# Computed density and volume per atom for a set of crystals that contain niobium

Listed below are density and volume per atom for 7 crystals that contain niobium. None of the values is measured, since all come from PET-OMat-S calculations in UPET.

```
crystal            density (g/cm³)  volume per atom (Å³)
Ti2NbMo3N6 (P3m1)              7.7                10.083
Nb2VN3 (Immm)                  7.4                10.372
TiNbC2 (P4/nmm)                6.3                10.857
Zr2TaNbO8 (P-4m2)              7.2                11.187
Nb2CN (Pmmn)                   7.8                11.318
Hf2TiNbC4 (C2/m)               9.7                11.662
Nb3Pb (Pm-3n)                 10.3                19.506
```

Of the crystals listed, Nb3Pb has the highest density, at 10.3 g/cm³. The lowest density belongs to TiNbC2, at 6.3 g/cm³. Where the density is higher, the volume per atom is usually larger as well. A counterexample is found in Ti2NbMo3N6 and TiNbC2. With 7.7 g/cm³ against 6.3 g/cm³, Ti2NbMo3N6 has the higher density. With 10.083 Å³ against 10.857 Å³, its volume per atom is still smaller than that of TiNbC2. Dividing the mean atomic mass by the volume per atom yields the density. The factor 1.6605 converts u/Å³ to g/cm³.